Point defects in crystals that contain tellurium, computed maximum shift of a host atom and gap between filled and empty levels

The table lists the maximum shift of a host atom and gap between filled and empty levels of 6 point defects in crystals that contain tellurium, calculated with PBE in SIESTA.

| crystal | crystal structure | defect | max. shift of a host atom (Å) | gap between filled and empty levels (eV) |
|---|---|---|---|---|
| Cd4Te2SeS | P3m1 | Cd vacancy (next to 4 Te), cell of 31 atoms | 0.35 | 0.000 |
| Sb4AsTe4Br | – | Te vacancy (site 1 of 4), sheet, cell of 19 atoms | 0.65 | 0.353 |
| Cd8Te3Se5 | Cm | Cd vacancy (site 7 of 8), cell of 31 atoms | 0.41 | 0.000 |
| KLiTe | P4/nmm | Te vacancy, −1% biaxial strain in the (001) plane, cell of 23 atoms | 0.15 | 0.803 |
| Bi2Te3 | – | Te vacancy (3-fold site), sheet, cell of 34 atoms | 0.16 | 0.580 |
| Y2Te2S | – | Y vacancy, sheet, cell of 34 atoms | 1.16 | 0.000 |

In most cases, the maximum shift of a host atom is smaller where the gap between filled and empty levels is larger. Compare the Te vacancy in Sb4AsTe4Br and the Cd vacancy in Cd4Te2SeS: gap between filled and empty levels 0.353 eV against 0.000 eV, maximum shift of a host atom 0.65 Å against 0.35 Å. Despite the larger gap between filled and empty levels, the Te vacancy in Sb4AsTe4Br has the larger maximum shift of a host atom.